Here we give calculated density and volume per atom for 7 crystals of space group P2_1/m. All values come from SevenNet-0 runs in SevenNet 0.13.0.

```
crystal   density (g/cm³)  volume per atom (Å³)
Sc3AlN4               4.2                10.730
TiMoSi2               5.8                14.370
In2O3                 7.3                12.593
VMoGe4                7.7                15.769
HfSnO4                8.4                11.940
PdPt3Si4             10.9                15.329
Pt4Si3Ge             12.3                15.843
```

In this set, the volume per atom is largest for Pt4Si3Ge (15.843 Å³) and smallest for Sc3AlN4 (10.730 Å³). As the volume per atom rises, the density mostly rises too, though not in every case. Compare TiMoSi2 and HfSnO4: TiMoSi2 has the larger volume per atom, 14.370 Å³ against 11.940 Å³, yet its density of 5.8 g/cm³ is lower than the 8.4 g/cm³ found for HfSnO4. Mean atomic mass over volume per atom gives the density. Taking the mass in u and the volume in Å³, one multiplies by 1.6605 to obtain g/cm³. With almost equal volumes per atom, 15.769 Å³ for VMoGe4 and 15.843 Å³ for Pt4Si3Ge, the two still differ clearly in density: 7.7 g/cm³ against 12.3 g/cm³.